### Point defects in crystals that contain indium: gap between filled and empty levels, maximum shift of a host atom and outward shift of the neighbours

Listed below are 10 point defects in crystals that contain indium together with their gap between filled and empty levels, maximum shift of a host atom and outward shift of the neighbours. The values come from LDA calculations performed in CP2K.

```
crystal       crystal structure                                               defect  gap between filled and empty levels (eV)  max. shift of a host atom (Å)  mean outward shift of neighbours (Å)
Al5InAs6                   P3m1    In-on-Al antisite (site 4 of 5), cell of 48 atoms                                       1.0                          0.149                                  0.13
AlGa2InO6                    Cm  O vacancy (next to 2 Al and 1 Ga), cell of 29 atoms                                       1.2                          0.280                                  0.07
In2Cu2SeS3                   C2            S vacancy (site 1 of 2), cell of 31 atoms                                       0.3                          0.596                                  0.06
Al2Ga3InP3N3               P31m                  Ga-on-Al antisite, cell of 36 atoms                                       0.0                          0.053                                  0.05
Al2GaInSb4                I-42m                  Ga-on-Al antisite, cell of 32 atoms                                       0.6                          0.009                                 −0.01
Al2In3As4P                  R3m    P-on-As antisite (next to 4 In), cell of 30 atoms                                       0.5                          0.066                                 −0.06
InSe                        R3m           Se vacancy (site 2 of 2), cell of 27 atoms                                       0.5                          0.381                                 −0.33
Al3In4Sb7                    Cm           Al vacancy (site 1 of 3), cell of 41 atoms                                       0.0                          0.388                                 −0.34
GaIn3Sb4                  I-42m                         Ga vacancy, cell of 39 atoms                                       0.0                          0.382                                 −0.38
Ga5InSb4As2                P3m1           Sb vacancy (site 4 of 4), cell of 35 atoms                                       0.0                          0.567                                 −0.39
```

The outward shift of the neighbours is largest for the In-on-Al antisite in Al5InAs6 and smallest for the Sb vacancy in Ga5InSb4As2, with values of 0.13 Å and −0.39 Å respectively. Taken as a whole, the entries with a larger gap between filled and empty levels also show a larger outward shift of the neighbours in most cases.

The Se vacancy in InSe and the Ga-on-Al antisite in Al2Ga3InP3N3 run counter to this tendency. The Se vacancy in InSe has the larger gap between filled and empty levels of the two, 0.5 eV against 0.0 eV, but a smaller outward shift of the neighbours, −0.33 Å against 0.05 Å. Another exception concerns the Ga-on-Al antisite in Al2GaInSb4 and the S vacancy in In2Cu2SeS3. Although the gap between filled and empty levels of the Ga-on-Al antisite in Al2GaInSb4 (0.6 eV) is larger than that of the S vacancy in In2Cu2SeS3 (0.3 eV), the outward shift of the neighbours of the Ga-on-Al antisite in Al2GaInSb4 (−0.01 Å) is smaller than that of the S vacancy in In2Cu2SeS3 (0.06 Å). Splitting the table by whether the crystals contain antimony gives mean outward shifts of the neighbours of −0.28 Å for those 4 and −0.01 Å for the rest.